# Calculated density and mean nearest-neighbour distance for crystals that contain nickel

Calculations with MEAM in LAMMPS gave the density and mean nearest-neighbour distance listed here. The table holds 13 crystals that contain nickel. Unlike the other columns, the mean atomic mass is not computed. The formula gives it.

```
crystal   structure  mean atomic mass (u)  density (g/cm³)  mean nearest-neighbour distance (Å)
Cr2Fe2Ni       Fmm2                    55              7.8                                 2.46
CoNi           R-3m                    59              8.9                                 2.49
Fe2CoNi       P-6m2                    57              8.3                                 2.52
Al4Ni          I4/m                    33              3.8                                 2.68
MnNi      CsCl type                    57              8.1                                 2.48
MnFeNi6        Cmmm                    58              8.5                                 2.51
FeNi           C2/m                    57              8.3                                 2.47
Fe2Ni          Cmmm                    57              8.1                                 2.47
Ni2Cu3       I4/mmm                    62              8.9                                 2.52
MnFe2Ni2     P4/mmm                    57              8.1                                 2.51
Ti3Ni5         Amm2                    55              7.1                                 2.49
Al3Ni2        P-3m1                    40              4.7                                 2.46
CrNi3         Fm-3m                    57              8.5                                 2.43
```

Al4Ni has the largest mean nearest-neighbour distance, at 2.68 Å. CrNi3 has the smallest, at 2.43 Å. Is mean atomic mass related to mean nearest-neighbour distance in this table? Not in any clear way.